Listed are 20 crystals of space group Cm that contain oxygen with their formation energy, volume per atom and band gap, as calculated by PBE in VASP 6.6.1.

| crystal | formation energy (eV/atom) | volume per atom (Å³) | band gap (eV) |
|---|---|---|---|
| MgCu3O4 | −0.9542 | 11.8 | 0.0 |
| MnCdO2 | −1.1664 | 15.2 | 0.0 |
| CdSn2O3 | −1.1862 | 18.7 | 0.9 |
| ZnSnO3 | −1.3716 | 13.2 | 0.0 |
| ZnGeO3 | −1.4127 | 11.5 | 0.0 |
| Mg2Zn2Cd2SO5 | −1.4872 | 15.1 | 0.2 |
| Mg2HgO3 | −1.8062 | 13.9 | 0.6 |
| MgSnO2 | −1.8135 | 16.3 | 0.0 |
| Mg2Zn2CdO5 | −1.8227 | 13.1 | 1.1 |
| Zn6Al3GaO12 | −1.9435 | 11.1 | 1.4 |
| Ba3PbS2O10 | −2.1520 | 18.1 | 3.5 |
| Lu4Te3O3 | −2.4197 | 23.7 | 1.0 |
| ScGaO3 | −2.6072 | 11.7 | 2.7 |
| ZrSi3O8 | −2.6138 | 10.7 | 4.2 |
| HfNbVO6 | −2.7851 | 12.5 | 0.0 |
| ZrHfNb2O8 | −2.9565 | 13.9 | 0.0 |
| CaZrO3 | −3.2223 | 13.4 | 3.1 |
| La2LuY3O9 | −3.4791 | 14.8 | 3.6 |
| La2LuScO6 | −3.4817 | 15.8 | 3.4 |
| Y3ScO6 | −3.5045 | 13.3 | 3.8 |

The volume per atom is largest for Lu4Te3O3, with 23.7 Å³, and smallest for ZrSi3O8, with 10.7 Å³. The volume per atom and the formation energy do not appear to be related in any clear way here. If the table is divided, the 3 crystals that contain lutetium give a mean volume per atom of 18.1 Å³, and the others give 13.7 Å³.